# Results for crystals that contain silicon: minimum optical phonon frequency, shear modulus and mean nearest-neighbour distance

This table collects the minimum optical phonon frequency, shear modulus and mean nearest-neighbour distance of 11 crystals that contain silicon. Each value was calculated in MACE 0.3.16 with MACE-MPA-0.

| crystal | structure | min. optical phonon at Γ (cm⁻¹) | shear modulus (GPa) | mean nearest-neighbour distance (Å) |
|---|---|---|---|---|
| CoNiOsSi6 | P3m1 | 66 | 31.30 | 2.34 |
| Ti3PtSi4 | Pm | 70 | 45.01 | 2.46 |
| Co2NiPtSi8 | C2/m | 63 | 47.28 | 2.33 |
| AgSiBO4 | I-4 | 95 | 48.58 | 1.64 |
| Zr3Si3N8 | Imm2 | 78 | 60.44 | 1.81 |
| WSiC2 | I-42d | 104 | 61.53 | 1.93 |
| TaSi5SnC5 | Cm | 36 | 62.60 | 1.93 |
| YTaCu2Si4 | P4mm | 97 | 68.88 | 2.53 |
| CoPdSi2 | Pmn2_1 | 100 | 70.55 | 2.32 |
| CaZrCo4Si4 | C2/m | 111 | 80.70 | 2.38 |
| HfNbSiGeO8 | I-4m2 | 135 | 82.74 | 1.77 |

Of all entries, YTaCu2Si4 shows the largest mean nearest-neighbour distance and AgSiBO4 the smallest, with values of 2.53 Å and 1.64 Å. The shear modulus and the mean nearest-neighbour distance show no clear relation in this table.